Here we compare 7 crystals that contain gallium by their band gap, volume per atom, density and maximum zone-centre phonon frequency without LO shift. All values come from calculations with PBE+D3(BJ) in GPAW.

```
crystal             band gap (eV)  volume per atom (Å³)  density (g/cm³)  max. phonon at Γ, no LO shift (cm⁻¹)
GaCuS2 (P4/mmm)             0.000                15.517              5.3                                 330.1
GaS (P-6m2)                 1.539                21.701              3.9                                 368.5
Ga2SbP (P-4m2)              0.174                24.455              5.0                                 331.1
GaCuTeSe (P-6m2)            0.000                24.516              5.8                                 275.9
Ga7InTe3Se5 (P3m1)          0.273                27.200              5.3                                 297.7
GaAgTeSe (P-6m2)            0.000                27.812              5.7                                 266.3
GaTe (P-6m2)                0.218                29.796              5.5                                 286.3
```

When we move to crystals whose density is higher, the band gap mostly becomes smaller. Ga7InTe3Se5 runs against this tendency: its density is higher than that of Ga2SbP (5.3 g/cm³ against 5.0 g/cm³), yet its band gap is larger (0.273 eV against 0.174 eV).

Calculations of this kind do not show whether all of these crystals can be made, and some of them exist only on paper.